### Computed volumes per atom of crystals of space group C2/m

For 8 crystals of space group C2/m, we calculated volumes per atom with PBEsol as implemented in GPAW 26.7.0, and the results are collected below. Unlike the other columns, the mean atomic mass needs no calculation, since the formula fixes it.

```
crystal	volume per atom (Å³)	mean atomic mass (u)
Ta2Se5	33.396	108.1
BiSbTe2Se2	31.934	124.0
Cd4Te3Se	25.664	113.9
Ge3Te2Se	24.163	92.0
MnBiS2Cl	21.565	72.7
CaAl2Ga2	20.384	46.7
Zn4TeSe2S	18.868	72.4
TiNb4N5	10.228	49.0
```

The volume per atom runs from 10.228 Å³ for TiNb4N5 up to 33.396 Å³ for Ta2Se5. As a rule, crystals with a larger volume per atom here also have a higher mean atomic mass, though not every pair follows it.

Look at Ta2Se5 and BiSbTe2Se2 to see that the rule is not strict: Ta2Se5 has a larger volume per atom (33.396 Å³ against 31.934 Å³), but a lower mean atomic mass (108.1 u against 124.0 u). The 5 crystals that contain selenium have a mean volume per atom of 26.805 Å³, and the others one of 17.392 Å³.